For 6 films with (10-11) faces that contain tellurium, the surface energy and mean nearest-neighbour distance were calculated with PET-OMAD-S using UPET 0.3.1, and the results are collected in the table below.

| crystal | crystal structure | film | surface energy (J/m²) | mean nearest-neighbour distance (Å) |
|---|---|---|---|---|
| GeSb2Te2Se2(10-11) | R-3m | 11.0 Å | 0.26 | 2.727 |
| Pt3Te4(10-11) | R-3m | 6.9 Å | 0.73 | 2.618 |
| In4Te3(10-11) | R-3m | 11.1 Å | 0.35 | 2.966 |
| GeSb2Te4(10-11) | R-3m | 11.0 Å | 0.34 | 2.844 |
| SnSb2Te2S2(10-11) | R-3m | 3.5 Å | 0.41 | 2.659 |
| Te(10-11) | P3_121 | 9.5 Å | 0.10 | 2.995 |

At 2.995 Å, the mean nearest-neighbour distance of Te(10-11) exceeds that of every other entry, and at 2.618 Å, the mean nearest-neighbour distance of Pt3Te4(10-11) is below all the rest. Crystals with a higher surface energy tend, on the whole, to have a smaller mean nearest-neighbour distance. In4Te3(10-11) and GeSb2Te2Se2(10-11) illustrate an exception: the surface energy of In4Te3(10-11) (0.35 J/m²) is higher than that of GeSb2Te2Se2(10-11) (0.26 J/m²), but the mean nearest-neighbour distance of In4Te3(10-11) (2.966 Å) is larger than that of GeSb2Te2Se2(10-11) (2.727 Å).